Listed are 12 crystals of space group P6_3/mmc that contain tellurium together with their density, mean nearest-neighbour distance and formation energy. The values were calculated in GPAW with r2SCAN.

| crystal | density (g/cm³) | mean nearest-neighbour distance (Å) | formation energy (eV/atom) |
|---|---|---|---|
| AsTe | 5.368 | 2.8672 | 0.34 |
| BiTe | 6.787 | 3.1313 | 0.14 |
| CuTe | 6.375 | 2.5317 | -0.07 |
| GaInTe3 | 5.885 | 2.8277 | -0.18 |
| NaAuTe | 7.210 | 2.9401 | -0.62 |
| Cs3AuTe | 3.773 | 3.7296 | -0.62 |
| CsTaTe3 | 6.232 | 3.0357 | -0.76 |
| KAuTe | 6.417 | 3.0339 | -0.78 |
| RbAuTe | 6.692 | 3.0859 | -0.78 |
| Zr2TeC | 7.360 | 2.5163 | -1.09 |
| SrTiTe3 | 5.502 | 2.9688 | -1.10 |
| BaTiTe3 | 5.779 | 2.9897 | -1.26 |

At the upper end of the mean nearest-neighbour distance values stands Cs3AuTe, with 3.7296 Å. At the lower end stands Zr2TeC, with 2.5163 Å. The mean nearest-neighbour distance does not appear to follow the density in any systematic way for the crystals listed here. The mean nearest-neighbour distance increases monotonically through the series NaAuTe 2.9401 Å, KAuTe 3.0339 Å, RbAuTe 3.0859 Å, in which one element descends its group.